Here we turn to 8 crystals of three elements. Their elastic constant C11 and elastic constant C12, as calculated with PBEsol in GPAW 26.7.0, are listed in the table that follows. The mean atomic mass in the table is not a result of the calculations but follows directly from the formula.

| crystal | C11 (GPa) | mean atomic mass (u) | C12 (GPa) |
|---|---|---|---|
| LaTlSe2 (R-3m) | 70.44 | 125.31 | 23 |
| Ba4Bi2O (I4/mmm) | 71.59 | 140.47 | 19 |
| InSbTe2 (R-3m) | 73.83 | 122.94 | 22 |
| SiGe2Pb (P-4m2) | 100.21 | 95.14 | 30 |
| AlGaSe3 (R3c) | 132.04 | 66.72 | 64 |
| LuZrHf2 (P-6m2) | 164.47 | 155.79 | 54 |
| NiCuSi (half-Heusler) | 190.93 | 50.11 | 152 |
| NiRuSi (half-Heusler) | 224.99 | 62.62 | 205 |

Of the crystals in the table, NiRuSi has the highest elastic constant C12, 205 GPa, and Ba4Bi2O the lowest, 19 GPa. We can see a general tendency here: where the elastic constant C12 is higher, the elastic constant C11 is mostly higher as well.

LaTlSe2 is one case that doesn't fit. Its elastic constant C12 of 23 GPa is higher than the 19 GPa of Ba4Bi2O. Its elastic constant C11 of 70.44 GPa is lower than the 71.59 GPa of Ba4Bi2O. For the 3 crystals that contain silicon, the mean elastic constant C12 is 129 GPa, and for all the others it is 36 GPa.